7 point defects in crystals that contain gallium, outward shift of the neighbours and defect formation energy. All values calculated with SevenNet-0 in SevenNet.

```
crystal     crystal structure                                               defect  mean outward shift of neighbours (Å)  defect formation energy (eV)
Al3GaB2As6                 Cm            B vacancy (site 2 of 2), cell of 35 atoms                                 0.078                           0.0
Mg2Ga3InO8               R-3m                         Mg vacancy, cell of 27 atoms                                 0.135                           8.3
AlGaIn2O6                  R3  O vacancy (next to 1 Al and 1 Ga), cell of 39 atoms                                 0.297                           4.6
Al2GaIn3N6               P3m1    Ga-on-Al antisite (site 1 of 2), cell of 36 atoms                                 0.059                           1.6
Al6GaAs6P                  Cm     P-on-As antisite (site 6 of 6), cell of 28 atoms                                -0.074                          -0.2
GaIn3Sb3As               Pmm2    In-on-Sb antisite (site 2 of 3), cell of 32 atoms                                -0.015                           0.8
GaIn3O6                    R3           In vacancy (site 2 of 3), cell of 39 atoms                                 0.163                           7.8
```

In most cases, the higher the defect formation energy, the larger the outward shift of the neighbours. Compare the Mg vacancy in Mg2Ga3InO8 and the O vacancy in AlGaIn2O6: defect formation energy 8.3 eV against 4.6 eV, outward shift of the neighbours 0.135 Å against 0.297 Å. Here the higher defect formation energy comes with an outward shift of the neighbours that is smaller.

The energies given are for neutral defects, with the pure elements as the source and sink of exchanged atoms.